This table gives the distance to the site's neighbours, substitution energy and change in volume per atom of 6 point defects in crystals that contain silicon. The figures were calculated, using PBEsol within the unnamed code.

```
crystal   crystal structure                      defect  mean distance to neighbours (Å)  substitution energy (eV)  change in volume (%)
Si3N4                P6_3/m  Ag-doped, cell of 42 atoms                            2.024                     10.00                   2.7
SiGe3O8                  C2  In-doped, cell of 48 atoms                            2.021                      7.31                   1.8
Al7Si                P4/mmm  Hg-doped, cell of 64 atoms                            2.884                      0.19                   0.9
W4Si5Ge3               Amm2  As-doped, cell of 24 atoms                            2.687                      0.41                   0.2
In2Si2O7               C2/m  Zn-doped, cell of 33 atoms                            2.113                      2.78                  -1.2
Pt2SiGe              Pmc2_1  As-doped, cell of 32 atoms                            2.680                      0.80                   0.5
```

As a general trend, a crystal with a higher substitution energy tends to have a smaller distance to the site's neighbours. The trend does not hold for Ag-doped Si3N4 and In-doped SiGe3O8. Although the substitution energy of Ag-doped Si3N4 is higher (10.00 eV against 7.31 eV), its distance to the site's neighbours of 2.024 Å is larger than the 2.021 Å of In-doped SiGe3O8. The highest substitution energy in the table belongs to Ag-doped Si3N4, at 10.00 eV, and the lowest to Hg-doped Al7Si, at 0.19 eV. The energies below are for neutral defects, where atoms are exchanged with the pure elements.